This table covers 19 crystals of three elements. Their formation energy, volume per atom, maximum zone-centre phonon frequency without LO shift and minimum optical phonon frequency were calculated with PET-MAD-S 1.6 using UPET.

```
crystal      structure  formation energy (eV/atom)  volume per atom (Å³)  max. phonon at Γ, no LO shift (cm⁻¹)  min. optical phonon at Γ (cm⁻¹)
NbVP2             Imm2                      -0.987                  14.7                                388.11                              196
HfTaC2          P4/mmm                      -0.933                  11.7                                609.42                              126
TaNbSi4             P2                      -0.498                  14.4                                390.23                              125
LiIn2Pd        Heusler                      -0.522                  17.6                                310.26                              115
ScHfB2          Pmc2_1                      -0.716                  13.1                                650.88                              112
Zr5C2N3           R-3m                      -1.666                  12.5                                563.84                               99
Si2GeSn           Pmm2                       0.098                  24.1                                453.47                               90
CaAuBi    half-Heusler                      -0.807                  27.7                                173.28                               88
SiGe2Pb          P-4m2                       0.192                  26.3                                355.45                               60
RbAgS           P4/nmm                      -0.766                  25.6                                210.86                               57
RbInTe2         I4/mcm                      -0.924                  37.2                                185.04                               46
In4Sb3P             Cm                      -0.241                  32.4                                292.90                               38
Si3Ge4Pb          P3m1                       0.143                  23.9                                464.03                               34
Al2GaBi3          P3m1                      -0.010                  32.3                                302.37                               32
InPbI3            Cmcm                      -0.815                  41.6                                103.85                               15
InAu4Ge          P-6m2                       0.070                  18.6                                146.96                              -39
ZrTi7Si8          Pmmm                      -0.527                  15.0                                396.03                              -48
GaBiN2          P4/mmm                       0.669                  13.6                                284.15                             -284
InBN2             R-3m                       0.854                   9.1                                602.07                             -549
```

In this set the volume per atom is largest for InPbI3 (41.6 Å³) and smallest for InBN2 (9.1 Å³). Crystals with a larger volume per atom tend to have a lower maximum zone-centre phonon frequency without LO shift. Compared with GaBiN2, Si2GeSn has a larger volume per atom, 24.1 Å³ against 13.6 Å³. Even so, its maximum zone-centre phonon frequency without LO shift of 453.47 cm⁻¹ is higher than that of GaBiN2, 284.15 cm⁻¹. In the phonon table, a negative frequency denotes an imaginary mode. Such a mode shows that the structure is not stable in this form.